## The net spin moments per atom of crystals that contain oxygen from calculation

The net spin moments per atom reported here for 13 crystals that contain oxygen are calculated values. I obtained them with rSCAN, as implemented in VASP 6.6.1, and list them in the table. For the geometries, I used structures relaxed beforehand with a different method, r2SCAN. I obtained the mean atomic mass from the chemical formula alone, not from the calculations.

```
crystal                    mean atomic mass (u)  net moment per atom (μB)
BiFeO3 (R3m)                              62.56                     1.000
Ba2NbRuO6 (P4/mmm)                        56.46                     0.116
RbV2BiO6 (I-42m)                          49.23                     0.200
Ca2OsO4 (Cmce)                            47.77                     0.287
SrRuO3 (cubic perovskite)                 47.34                     0.431
BaFe2SnO6 (P4/mmm)                        46.37                     0.783
FeSbO4 (Cmmm)                             40.27                     0.000
Fe3TeO6 (R3)                              39.11                     0.450
BaSc2FeO6 (R-3)                           37.91                     0.200
Fe2TeO6 (P4_2/mnm)                        37.25                     1.111
SrNi2O6 (P-31m)                           33.44                     0.222
TiV3O8 (Cm)                               27.39                     0.250
CrPO4 (Cmcm)                              24.49                     0.500
```

Across this set, the mean atomic mass does not follow the net spin moment per atom in any clear way. The mean net spin moment per atom is 0.591 μB among the 6 crystals that contain iron and 0.287 μB among those that do not. The net spin moment per atom ranges from 0.000 μB for FeSbO4 to 1.111 μB for Fe2TeO6.